## Crystals of three elements: calculated volume per atom, elastic constant C12 and transverse speed of sound

Calculated values of the volume per atom, elastic constant C12 and transverse speed of sound are presented for 9 crystals of three elements. The calculations were carried out with VASP 6.6.1 at the r2SCAN level. The mean atomic mass requires no calculation, as it is fixed by the chemical formula.

```
crystal  structure  volume per atom (Å³)  C12 (GPa)  mean atomic mass (u)  transverse speed of sound (km/s)
ZrMoC2      P4/mmm                 11.58     206.65                 52.80                             4.961
CuPN2        I-42d                  9.54     149.68                 30.63                             4.544
Ca3SiN       Pm-3m                 22.03      37.23                 32.47                             4.144
Hf3InN4      Pm-3m                 11.92     121.08                 88.29                             3.211
ZrCo2Sn    Heusler                 15.35     114.81                 81.95                             3.137
AlAgTe2      I-42d                 30.68      38.57                 97.51                             1.836
LaMg2Ag    Heusler                 23.65      35.86                 73.85                             1.826
MgHgSe2      P-4m2                 27.84      30.78                 95.71                             1.653
Cs2HfI6      Fm-3m                 45.60       7.60                133.97                             1.080
```

Of the crystals considered, ZrMoC2 has the highest elastic constant C12, at 206.65 GPa, whereas Cs2HfI6 has the lowest, at 7.60 GPa. In broad terms, the transverse speed of sound tends to be higher where the elastic constant C12 is higher. ZrCo2Sn and Ca3SiN run counter to this tendency. The elastic constant C12 of ZrCo2Sn (114.81 GPa) exceeds that of Ca3SiN (37.23 GPa), whereas the transverse speed of sound of ZrCo2Sn (3.137 km/s) is lower than that of Ca3SiN (4.144 km/s).